Crystals of space group P1: bulk modulus, volume per atom, shear modulus and Poisson's ratio

This screening covers 16 crystals of space group P1. For each crystal, the bulk modulus, volume per atom, shear modulus and Poisson's ratio were computed at the PET-OMat-S+D3(BJ) level using UPET.

```
crystal,bulk modulus (GPa),volume per atom (Å³),shear modulus (GPa),Poisson's ratio
YTaBr2Cl6,11,29.37,4.78,0.311
YTaBr7Cl,11,32.14,5.02,0.305
Mg2Zn2Br3Cl5,23,23.39,12.15,0.279
Ga4Te5Se,29,29.92,17.98,0.243
GaIn3S6,30,24.76,17.71,0.252
Bi3Sb3Te3Se4S2,34,28.46,17.44,0.282
Ga3InS6,36,22.25,23.13,0.237
Mg5Zn3Te2Se6,49,26.19,16.37,0.350
Zn3Cd8HgSe10S2,53,26.58,16.47,0.360
Al5Ga3Sb7As,54,28.23,29.68,0.269
MgZn2HgSe2S2,60,23.26,20.54,0.346
Ga12BiSb2As3P6,65,23.12,36.61,0.263
Ta3VO10,125,11.67,71.34,0.261
YAlIn2N4,135,14.72,51.03,0.332
Mg4SiGeSn2N8,140,12.55,68.66,0.289
MgZnIn2Si2N6,161,11.99,85.41,0.275
```

In this table, bulk modulus and shear modulus mostly rise together. A few crystals may depart from this. An example against the trend is Mg5Zn3Te2Se6. Its bulk modulus of 49 GPa exceeds the 29 GPa of Ga4Te5Se. Its shear modulus of 16.37 GPa is nonetheless lower than that of Ga4Te5Se, which is 17.98 GPa. Zn3Cd8HgSe10S2 and GaIn3S6 form another exception. The bulk modulus of Zn3Cd8HgSe10S2 (53 GPa) is higher than that of GaIn3S6 (30 GPa). The shear modulus of Zn3Cd8HgSe10S2 (16.47 GPa) is, however, lower than that of GaIn3S6 (17.71 GPa). Splitting the table helps here. The 3 crystals that contain nitrogen average 145 GPa in bulk modulus, and the rest average 45 GPa.